### Exercise: isotopically pure lattice thermal conductivity at 300 K and Young's modulus for a set of crystals that contain lutetium

We begin with a table of 6 crystals that contain lutetium, giving the isotopically pure lattice thermal conductivity at 300 K and Young's modulus of each as calculated with PET-OMAD-S in the program UPET 0.3.1.

```
crystal,"lattice thermal conductivity at 300 K, single isotopes (W/(m K))",Young's modulus (GPa)
LuScIn2N4 (P2/m),7.01,270.9
LuPO4 (I4_1/amd),5.35,172.3
LuTaO4 (C2/c),2.24,165.9
RbLuSe2 (R-3m),2.95,61.4
RbLuS2 (R-3m),2.93,58.0
RbLuTe2 (R-3m),1.57,38.5
```

As a general tendency, where the isotopically pure lattice thermal conductivity at 300 K is higher, the Young's modulus is higher too. Compare RbLuSe2 with LuTaO4. The isotopically pure lattice thermal conductivity at 300 K of RbLuSe2 is higher (2.95 W/(m K) against 2.24 W/(m K)), while its Young's modulus is lower (61.4 GPa against 165.9 GPa). If we group together the 3 crystals that contain rubidium, their isotopically pure lattice thermal conductivities at 300 K average 2.48 W/(m K). The other crystals average 4.87 W/(m K).